# Density of states near the Fermi level, Young's modulus, elastic constant C11 and longitudinal speed of sound of crystals of three elements

The table lists density of states near the Fermi level, Young's modulus, elastic constant C11 and longitudinal speed of sound for 18 crystals of three elements, all calculated with PBEsol in VASP.

| crystal | structure | DOS within 0.2 eV of the Fermi level (states/eV per atom) | Young's modulus (GPa) | C11 (GPa) | longitudinal speed of sound (km/s) |
|---|---|---|---|---|---|
| TaWGe4 | P4/mmm | 0.288 | 331.0 | 292 | 5.554 |
| WSiC2 | R3m | 0.394 | 295.8 | 429 | 6.746 |
| Ti2TaSi2 | P4/mbm | 0.436 | 295.4 | 375 | 6.761 |
| Hf2Al3Ir | R-3m | 0.617 | 249.2 | 282 | 5.285 |
| CdNi3N | Pm-3m | 0.651 | 210.7 | 345 | 5.913 |
| LaRu2Si2 | I4/mmm | 0.440 | 196.6 | 254 | 5.635 |
| Hf2NiRu | P4/mmm | 0.694 | 182.7 | 302 | 4.520 |
| Y3CdN | Pm-3m | 0.818 | 152.4 | 176 | 5.343 |
| HfCoSi | half-Heusler | 1.451 | 136.5 | 265 | 4.970 |
| SrCuH3 | cubic perovskite | 0.050 | 117.5 | 124 | 5.252 |
| ZnCuP | half-Heusler | 0.056 | 99.0 | 143 | 5.128 |
| YAuPb | half-Heusler | 0.080 | 98.8 | 126 | 3.514 |
| LaMg2Al3 | P6/mmm | 0.462 | 98.7 | 109 | 5.728 |
| YRuBi | half-Heusler | 1.276 | 97.7 | 167 | 4.004 |
| Y2GaAg | P4/mmm | 0.662 | 89.3 | 104 | 4.258 |
| Ni2AgGe | Heusler | 0.578 | 30.1 | 181 | 4.399 |
| In3SbN2 | I-4m2 | 0.307 | 20.4 | 95 | 3.747 |
| Cs2MoCl6 | Fm-3m | 0.731 | 14.6 | 17 | 2.313 |

Most crystals with a higher longitudinal speed of sound have a higher Young's modulus too, but the trend is not strict. Compare LaMg2Al3 with Hf2NiRu: LaMg2Al3 has the higher longitudinal speed of sound (5.728 km/s against 4.520 km/s) but the lower Young's modulus (98.7 GPa against 182.7 GPa). The same happens with Ni2AgGe against YAuPb. Ni2AgGe shows the higher longitudinal speed of sound, 4.399 km/s to 3.514 km/s, while its Young's modulus of 30.1 GPa is lower than the 98.8 GPa of YAuPb. Range of longitudinal speed of sound: from 2.313 km/s for Cs2MoCl6 up to 6.761 km/s for Ti2TaSi2. Averaged over the 4 crystals that contain silicon, the longitudinal speed of sound is 6.028 km/s. The remaining crystals average 4.640 km/s. Similar longitudinal speed of sound, different Young's modulus: TaWGe4 has 5.554 km/s and 331.0 GPa, LaRu2Si2 has 5.635 km/s and 196.6 GPa.